The table lists 14 crystals that contain iron with their formation energy, density, net spin moment per atom and mean nearest-neighbour distance. We calculate all values with PBE in the unnamed code.

```
crystal        structure  formation energy (eV/atom)  density (g/cm³)  net moment per atom (μB)  mean nearest-neighbour distance (Å)
FeHO2               C2/c                     −1.1077            4.142                       0.0                               1.5716
Fe2WB3              C2/m                     −0.2987           10.069                       0.5                               1.9915
Sr2NbFeO6         P4/mmm                     −2.5122            5.461                       0.4                               2.1167
FeAuSeO           P4/nmm                     −0.2531            8.527                       0.0                               2.3917
Fe3Co4Ni2Si3       P-3m1                     −0.3216            7.506                       1.1                               2.4176
FeAuTeO             Cmme                     −0.2969            8.510                       0.0                               2.4290
Fe3Ni2Ir4Si3       P-3m1                     −0.2694           12.364                       0.9                               2.4334
FeCo3         Cu3Au type                      0.0127            8.665                       1.9                               2.5073
FeNi                Cmmm                     −0.0408            8.381                       1.6                               2.5092
Fe3NiPt             P2/m                     −0.0450           11.045                       1.8                               2.5179
FeNiW6              Pm-3                      0.1266           16.909                       0.3                               2.5307
Mn2Fe2Ni5Pt         P4mm                     −0.0267            9.665                       1.6                               2.5321
FeCo2Au4            R-3m                      0.2554           14.758                       0.9                               2.7215
MnFePt6            Fm-3m                     −0.2816           17.673                       1.1                               2.7712
```

MnFePt6 has the highest density in the table, at 17.673 g/cm³. FeHO2 has the lowest, at 4.142 g/cm³. The table shows a trend. The mean nearest-neighbour distance is usually larger in crystals whose density is higher. An exception is Fe2WB3 against FeNi. Its density is higher (10.069 g/cm³ against 8.381 g/cm³), yet its mean nearest-neighbour distance is smaller (1.9915 Å against 2.5092 Å). Group the crystals. Those that contain oxygen (4 of them) average 6.660 g/cm³ in density. The remaining ones average 11.704 g/cm³.